With PBEsol in the unnamed plane-wave code, the density of states near the Fermi level, distance to the site's neighbours and substitution energy were calculated for 7 point defects in crystals that contain aluminium. The table collects the results.

```
crystal   crystal structure                      defect  DOS within 0.4 eV of the Fermi level (states/eV per atom)  mean distance to neighbours (Å)  substitution energy (eV)
Al5FeCu4             P4/mmm  Co-doped, cell of 40 atoms                                                        0.3                             2.45                     −0.31
AlCo2Si2              P-3m1  Ni-doped, cell of 45 atoms                                                        0.3                             2.47                      0.00
NbAlRu2             Heusler  Fe-doped, cell of 32 atoms                                                        0.1                             2.62                      0.60
Al6NiPt3               P3m1  Pd-doped, cell of 30 atoms                                                        0.2                             2.68                      0.50
Ti2AlN             P6_3/mmc  Co-doped, cell of 32 atoms                                                        0.5                             2.86                      1.34
Ti3AlC                Pm-3m  Cd-doped, cell of 35 atoms                                                        0.6                             2.97                      0.51
Zr3AlIn2             P4/mmm  Tl-doped, cell of 24 atoms                                                        0.7                             3.04                      0.75
```

The largest distance to the site's neighbours in the table belongs to Tl-doped Zr3AlIn2, at 3.04 Å, and the smallest to Co-doped Al5FeCu4, at 2.45 Å. Crystals with a higher substitution energy mostly have a larger distance to the site's neighbours as well, though the rule does not hold for every pair. Against this tendency, Fe-doped NbAlRu2 has a higher substitution energy than Pd-doped Al6NiPt3 (0.60 eV against 0.50 eV) but a smaller distance to the site's neighbours (2.62 Å against 2.68 Å). All defects are taken as neutral. Their energies refer to exchange of atoms with the pure elements.